## The mean nearest-neighbour distance and surface energy of films that contain boron

This table gives the mean nearest-neighbour distance and surface energy of 13 films that contain boron. The figures were calculated, using PET-OMAD-S within UPET 0.3.1.

| crystal | crystal structure | film | mean nearest-neighbour distance (Å) | surface energy (J/m²) |
|---|---|---|---|---|
| Al3InBAs5(11-20) | R3m | 3.9 Å | 2.3105 | 0.486 |
| AlBAs2(11-20) | R3m | 5.5 Å | 2.0840 | 0.604 |
| InB2Sb3(100) | Imm2 | 7.9 Å | 2.3408 | 0.657 |
| Al2B3As5(11-20) | R3m | 7.2 Å | 2.1232 | 0.733 |
| AlB3As2P2(11-20) | R3m | 6.8 Å | 1.9976 | 1.168 |
| Li2Pt3B(001) | P4_332 | 10.1 Å | 2.2493 | 1.661 |
| SrB2C2(100) | I4/mcm | 10.8 Å | 1.7382 | 2.300 |
| CoNiB2(100) | C2/m | 3.6 Å | 1.9428 | 2.450 |
| OsB2(100) | Pmmn | 5.8 Å | 1.8568 | 2.679 |
| ScVB2(100) | Pmn2_1 | 4.6 Å | 1.9983 | 2.711 |
| Ta2Nb2BC(10-10) | P-3m1 | 10.8 Å | 2.1783 | 3.120 |
| ZrB12(001) | Fm-3m | 3.7 Å | 1.7556 | 3.580 |
| LiBC5(010) | Amm2 | 7.6 Å | 1.4924 | 3.582 |

Of the crystals listed, LiBC5(010) has the highest surface energy (3.582 J/m²) and Al3InBAs5(11-20) the lowest (0.486 J/m²). The surface energy and the mean nearest-neighbour distance tend to move in opposite directions: a higher surface energy mostly goes with a smaller mean nearest-neighbour distance. The trend does not hold for Ta2Nb2BC(10-10) and AlB3As2P2(11-20). Although the surface energy of Ta2Nb2BC(10-10) is higher (3.120 J/m² against 1.168 J/m²), its mean nearest-neighbour distance of 2.1783 Å is larger than the 1.9976 Å of AlB3As2P2(11-20).